# Mean nearest-neighbour distance and surface energy of films that contain aluminium

Using SevenNet 0.13.0 with SevenNet-l3i5, the mean nearest-neighbour distance and surface energy were calculated for 16 films that contain aluminium. The table below shows what came out.

| crystal | crystal structure | film | mean nearest-neighbour distance (Å) | surface energy (J/m²) |
|---|---|---|---|---|
| YAl(110) | CsCl type | 7.6 Å | 3.1076 | 0.865 |
| TiAl3(100) | I4/mmm | 5.7 Å | 2.7319 | 1.583 |
| Al2Mo(010) | Cmmm | 6.1 Å | 2.6702 | 1.941 |
| AlPt(110) | P4/mmm | 6.8 Å | 2.6476 | 1.127 |
| TiAl4Cu(010) | Amm2 | 7.9 Å | 2.6407 | 1.228 |
| AlNi3(111) | Cu3Au type | 8.1 Å | 2.4798 | 1.954 |
| Al2Ga3As3P2(11-20) | R3m | 4.0 Å | 2.3712 | 0.556 |
| Al2Co3Cu3(10-10) | R-3m | 5.8 Å | 2.3516 | 1.913 |
| Al2TeC(11-20) | R3m | 9.0 Å | 2.0795 | 0.513 |
| Al6SeC3S2(10-10) | P31m | 10.4 Å | 2.0153 | 0.917 |
| Al4C3(11-20) | R-3m | 8.3 Å | 1.9626 | 1.785 |
| Al2Ga2PN3(110) | Fmm2 | 9.5 Å | 1.9219 | 1.328 |
| AlInCu2O4(010) | C2/m | 4.6 Å | 1.8615 | 0.887 |
| Al2CuAgO4(11-20) | P-6m2 | 5.8 Å | 1.8547 | 1.026 |
| TaAlO4(110) | I4_1md | 4.6 Å | 1.8497 | 0.960 |
| AlGaO3(001) | C2/m | 11.0 Å | 1.8328 | 1.869 |

- Among these crystals, the surface energy is highest for AlNi3(111), where it reaches 1.954 J/m². It is lowest for Al2TeC(11-20), at 0.513 J/m².
- The mean nearest-neighbour distance and the surface energy show no clear connection in these results.
- For AlInCu2O4(010) the mean nearest-neighbour distance is 1.8615 Å, and for AlGaO3(001) it is 1.8328 Å, which is very close. The surface energy of the two is not close at all: 0.887 J/m² compared with 1.869 J/m².